The values in the table below are the maximum atomic spin moments of 7 crystals that contain iron, calculated with vdW-DF-C09 using SIESTA 5.4.2. The crystal structures themselves had been relaxed beforehand with r2SCAN. The mean atomic mass is listed only for reference, since it follows from the formula rather than from the calculations.

\begin{tabular}{lrr}
\hline
crystal & max. spin moment of an atom (μB) & mean atomic mass (u) \\
\hline
TaFePb2O6 (Fm-3m) & 4.0 & 74.72 \\
Fe2Ni (CdI2 type) & 2.6 & 56.79 \\
LaFeCo (Imma) & 2.2 & 84.56 \\
ScFeCo (Imma) & 2.0 & 53.24 \\
Ti2FeNiO6 (R3) & 3.6 & 30.63 \\
Mn2FeNiO6 (R3) & 3.8 & 32.04 \\
Hf2FeNiO6 (R3) & 3.7 & 56.75 \\
\hline
\end{tabular}

The largest maximum atomic spin moment belongs to TaFePb2O6 and the smallest maximum atomic spin moment belongs to ScFeCo, with values of 4.0 μB and 2.0 μB. Sorting the table by maximum atomic spin moment does not bring the mean atomic mass into any recognisable order. Among the crystals that contain oxygen, of which there are 4, the mean maximum atomic spin moment comes to 3.8 μB. The other crystals have a mean of 2.3 μB.